Mean nearest-neighbour distance and surface energy of films with (0001) faces

The table lists the mean nearest-neighbour distance and surface energy of 12 films with (0001) faces, as calculated with PET-OMat-S in UPET 0.3.1.

| crystal | crystal structure | film | mean nearest-neighbour distance (Å) | surface energy (J/m²) |
|---|---|---|---|---|
| Rb3Bi(0001) | P6_3/mmc | 5.8 Å | 3.89 | 0.14 |
| Mg3Cd(0001) | P6_3/mmc | 7.6 Å | 3.13 | 0.53 |
| Ag(0001) | hcp | 9.6 Å | 2.92 | 0.70 |
| Ge(0001) | hcp | 10.0 Å | 2.86 | 0.31 |
| Ti(0001) | hcp | 18.6 Å | 2.83 | 1.72 |
| HfTi3(0001) | P6_3/mmc | 9.3 Å | 2.83 | 1.69 |
| Rh(0001) | hcp | 13.2 Å | 2.67 | 2.03 |
| TaGe2(0001) | P6_222 | 13.5 Å | 2.66 | 1.48 |
| Ru(0001) | hcp | 12.9 Å | 2.61 | 2.45 |
| Ta2NbCo9(0001) | P-3m1 | 18.9 Å | 2.55 | 2.41 |
| TaCo3(0001) | R-3m | 16.4 Å | 2.50 | 2.38 |
| FeRu3(0001) | P6_3/mmc | 4.2 Å | 2.46 | 2.25 |

Crystals with a higher surface energy tend to have a smaller mean nearest-neighbour distance. One departure is seen for Ru(0001), whose surface energy of 2.45 J/m² is higher than the 2.25 J/m² of FeRu3(0001), while its mean nearest-neighbour distance of 2.61 Å is larger than the 2.46 Å of FeRu3(0001). The 3 crystals that contain tantalum have a mean surface energy of 2.09 J/m², against 1.31 J/m² for the remaining ones. With 2.45 J/m², the surface energy of Ru(0001) is the highest in the table. That of Rb3Bi(0001), 0.14 J/m², is the lowest.